Crystals of three elements: minimum direct gaps

For 10 crystals of three elements, the minimum direct gaps were calculated with LDA, using VASP 6.6.1. The results are given in the following table. The crystal structures had been relaxed beforehand with a different method, PBE. Mean atomic masses follow from the formulas alone and are not part of the computed results.

| crystal | structure | minimum direct gap (eV) | mean atomic mass (u) |
|---|---|---|---|
| CsGeI3 | P2_1/m | 2.56 | 117 |
| ZnCd4Te5 | Imm2 | 0.41 | 115 |
| LiInTe2 | I-42d | 1.26 | 94 |
| Ba2HfS4 | I4/mmm | 0.87 | 83 |
| La4S3N2 | Pnnm | 1.62 | 76 |
| CsGaS2 | C2/c | 2.70 | 67 |
| Zr3HfS8 | P-43m | 0.81 | 59 |
| ScIn5N6 | Pmm2 | 0.20 | 59 |
| CsAlH4 | I-4m2 | 4.03 | 27 |
| B2PN | R3m | 1.43 | 17 |

Of all entries, CsAlH4 has the largest minimum direct gap (4.03 eV) and ScIn5N6 the smallest (0.20 eV). In this table the mean atomic mass and the minimum direct gap show no clear relation. Of the crystals listed, 3 contain caesium. Their mean minimum direct gap is 3.10 eV, while that of the others is 0.94 eV. The mean atomic mass of CsGeI3 is 117 u and that of ZnCd4Te5 is 115 u, almost equal. Their minimum direct gap, however, differs clearly: 2.56 eV against 0.41 eV.